# On the density, formation energy and volume per atom of crystals of space group R3

Calculations with r2SCAN in the unnamed code were made for 16 crystals of space group R3, and the density, formation energy and volume per atom obtained from them are listed below.

\begin{tabular}{lrrr}
\hline
crystal & density (g/cm³) & formation energy (eV/atom) & volume per atom (Å³) \\
\hline
Zn6Se5S & 5.11 & -0.864 & 22.196 \\
Na2Nb2S3O3 & 3.75 & -1.768 & 16.645 \\
Pd3TeO6 & 7.13 & -0.438 & 12.649 \\
LuGaO3 & 8.18 & -2.803 & 11.884 \\
YAlIn2O6 & 6.23 & -2.641 & 11.777 \\
HfTiInCuO6 & 7.08 & -2.548 & 11.740 \\
LiNbAgSbO6 & 6.22 & -1.921 & 11.362 \\
Sc3GaO6 & 4.48 & -3.369 & 11.147 \\
HfTiZn2O6 & 6.93 & -2.737 & 10.854 \\
Sc3AlO6 & 3.97 & -3.664 & 10.787 \\
MgZnGeSnO6 & 5.91 & -2.025 & 10.587 \\
LuAlGa2O6 & 7.17 & -2.770 & 10.136 \\
WMoN2 & 12.77 & -0.377 & 10.005 \\
TiZn2GeO6 & 5.86 & -2.166 & 9.846 \\
Cr2W3MoN6 & 12.23 & -0.356 & 9.450 \\
SnC7 & 5.39 & 1.459 & 7.816 \\
\hline
\end{tabular}

- Of all the crystals listed, Zn6Se5S had the largest volume per atom and SnC7 the smallest.
- In this table, knowing the density of a crystal said little about its volume per atom.
- Density was obtained as the mean atomic mass in u divided by the volume per atom in Å³, multiplied by 1.6605 to give g/cm³.